Crystals that contain vanadium: maximum atomic spin moments

I ran LDA calculations in SIESTA for 7 crystals that contain vanadium, and the table collects the resulting maximum atomic spin moments. All structures used here come from an earlier relaxation with PBE. The mean atomic mass column comes from the chemical formula alone, not from the calculations.

```json
[
  {"crystal": "V4GaS8", "structure": "F-43m", "mean atomic mass (u)": 40.77, "max. spin moment of an atom (μB)": 1.181},
  {"crystal": "TiVO4", "structure": "Cmmm", "mean atomic mass (u)": 27.13, "max. spin moment of an atom (μB)": 0.872},
  {"crystal": "TiVO4", "structure": "Cm", "mean atomic mass (u)": 27.13, "max. spin moment of an atom (μB)": 0.940},
  {"crystal": "V3CrO8", "structure": "Immm", "mean atomic mass (u)": 27.73, "max. spin moment of an atom (μB)": 2.352},
  {"crystal": "YZr2V", "structure": "P3m1", "mean atomic mass (u)": 80.57, "max. spin moment of an atom (μB)": 1.226},
  {"crystal": "TiVO4", "structure": "Pc", "mean atomic mass (u)": 27.13, "max. spin moment of an atom (μB)": 0.878},
  {"crystal": "Ca2TaVO6", "structure": "P4/mmm", "mean atomic mass (u)": 40.80, "max. spin moment of an atom (μB)": 1.374}
]
```

Of all the entries, V3CrO8 comes out with the largest maximum atomic spin moment (2.352 μB) and TiVO4 (Cmmm) with the smallest (0.872 μB). If you compare mean atomic masses and maximum atomic spin moments, the crystals with the higher mean atomic masses mostly also have the larger maximum atomic spin moments.

An example that does not fit is YZr2V against V3CrO8: 80.57 u against 27.73 u in mean atomic mass, but 1.226 μB against 2.352 μB in maximum atomic spin moment, so the maximum atomic spin moment of YZr2V is smaller. Splitting the table helps here: the 3 crystals that contain titanium average 0.897 μB in maximum atomic spin moment, the others 1.533 μB.